## Films with (001) faces: work function and surface energy

This table covers 8 films with (001) faces. It shows the work function and surface energy of each. The values were computed with PBE, using VASP.

```
crystal         crystal structure    film  work function (eV)  surface energy (J/m²)
Fe(001)                       bcc   7.1 Å                 3.9                  2.476
Ta3Si4Ge2(001)               C222   6.7 Å                 4.2                  2.359
Ni(001)                       fcc  10.6 Å                 4.9                  2.210
VAs(001)                     Pnma  12.5 Å                 4.6                  1.677
CoIrSi2(001)                 P2_1   9.3 Å                 4.6                  1.492
Mg2Ag5(001)                  C2/m   6.6 Å                 4.0                  0.974
Mg2Cd(001)                   Cmcm   7.6 Å                 3.9                  0.553
Ge3Sn4(001)                  C2/m   6.2 Å                 4.0                  0.252
```

No clear link between the surface energy and the work function appears in this table. The surface energy ranges from 0.252 J/m² to 2.476 J/m². The low end is Ge3Sn4(001). The high end is Fe(001).